Table of volume per atom, density, effective hole mass and formation energy: crystals of three elements

For 8 crystals of three elements, the volume per atom, density, effective hole mass and formation energy were calculated with LDA using VASP 6.6.1, and the table gives the results.

```
crystal     structure  volume per atom (Å³)  density (g/cm³)  hole mass (mₑ)  formation energy (eV/atom)
ZrHf3O8          P2/m                  12.2             8.56             1.9                      -3.904
NaTlO2           R-3m                  12.9             8.33             1.1                      -1.384
NaTlS2           R-3m                  21.1             5.73             0.7                      -0.647
Ga3As2P          P3m1                  21.2             5.08             0.1                      -0.343
CsKO     half-Heusler                  23.9             4.36             2.0                      -1.253
Al3As2P         I-4m2                  21.7             3.34             0.3                      -0.506
MgSi2O4          Imma                  10.3             3.33             0.7                      -2.635
B2CS            I-42d                   8.6             3.19             0.3                      -0.285
```

The largest effective hole mass in the table belongs to CsKO, at 2.0 mₑ, and the smallest to Ga3As2P, at 0.1 mₑ. In most pairs, the crystal with the higher formation energy has the smaller effective hole mass. Compare CsKO with MgSi2O4: the formation energy is -1.253 eV/atom against -2.635 eV/atom, while the effective hole mass is 2.0 mₑ against 0.7 mₑ, so CsKO has the larger effective hole mass despite the higher formation energy. A mean effective hole mass of 1.4 mₑ holds for the 4 crystals that contain oxygen. The remaining ones average 0.3 mₑ.

LDA typically underestimates volumes slightly. The densities are therefore slightly too high.